Consider 8 crystals of space group Cmm2 that contain tin. For each of them, lattice parameter b and mean nearest-neighbour distance were calculated with r2SCAN, using GPAW 26.7.0, and the results are collected in the table.

```
crystal          b (Å)  mean nearest-neighbour distance (Å)
Si2GeSnO8       6.2684                                1.816
Si5Sn2C         7.7654                                2.216
Si5GeSn2        8.1175                                2.448
Si5Sn2Pb        8.3637                                2.491
Ti4PdPt3Si2Sn2  8.5173                                2.585
Zn3SnSe2S2      9.1004                                2.404
YNbV5Sn6        9.6220                                2.812
YNb5VSn6        9.9086                                2.897
```

As a rule, though not without exceptions, a larger mean nearest-neighbour distance goes together with a larger lattice parameter b in this table. Against the tendency, Si5Sn2Pb combines a larger mean nearest-neighbour distance than Zn3SnSe2S2 (2.491 Å against 2.404 Å) with a lattice parameter b that is smaller (8.3637 Å against 9.1004 Å). Reading down the column, YNb5VSn6 has the largest lattice parameter b, 9.9086 Å, and Si2GeSnO8 the smallest, 6.2684 Å. Splitting the table helps. For the 5 crystals that contain silicon, the mean lattice parameter b is 7.8065 Å, and for the remaining ones it is 9.5437 Å.